# Crystals of space group Pmm2 that contain phosphorus: band gaps

Using LDA as implemented in CP2K, the band gaps were calculated for 8 crystals of space group Pmm2 that contain phosphorus. The results are shown below. A relaxation with PBEsol preceded these calculations and provided the crystal structures. The mean atomic mass in the table is simply derived from the formula of each crystal.

```
crystal       band gap (eV)  mean atomic mass (u)
Al2In2Bi3P            0.000                 117.7
Ga5InP6               1.208                  54.1
AlGa3P4               1.484                  45.0
Zn2CdHgP2Cl2          1.208                  72.1
Al3SbAsP              0.692                  51.4
AgAsPI                0.000                  85.2
Zn2CdHgP2Br2          1.197                  83.2
AlGa3SbAsP2           0.423                  61.8
```

Averaged over the 3 crystals that contain arsenic, the band gap is 0.372 eV, against 1.019 eV for the remaining crystals. Here the mean atomic mass and the band gap tend to move in opposite directions. Not every pair follows this. Although Zn2CdHgP2Cl2 has a higher mean atomic mass than Al3SbAsP (72.1 u against 51.4 u), its band gap is larger (1.208 eV against 0.692 eV).